Crystals of space group R3 that contain selenium: lattice parameter a and minimum direct gap

For 9 crystals of space group R3 that contain selenium, we calculated the lattice parameter a and minimum direct gap with PBE in Quantum ESPRESSO, and the results are listed in the table.

```
crystal      a (Å)  minimum direct gap (eV)
NaLiTa2Se6   6.832                    0.700
LuAlGa2Se6   6.684                    0.339
NaLiTaNbSe6  6.840                    0.668
NaLiNb2Se6   6.856                    0.718
GaIn2BiSe6   7.011                    0.947
MgSeO        7.982                    1.524
Li2HfWSe6    6.687                    0.469
Li2TaNbSe6   6.631                    0.438
Sc2GaInSe6   6.816                    0.448
```

As a rule, the crystals with a larger minimum direct gap also have a larger lattice parameter a, though the rule is not strict. The tendency does not hold everywhere. Take NaLiTa2Se6 and NaLiTaNbSe6: NaLiTa2Se6 has the larger minimum direct gap, 0.700 eV against 0.668 eV, but its lattice parameter a of 6.832 Å is smaller than the 6.840 Å of NaLiTaNbSe6. The minimum direct gap runs from 0.339 eV for LuAlGa2Se6 up to 1.524 eV for MgSeO.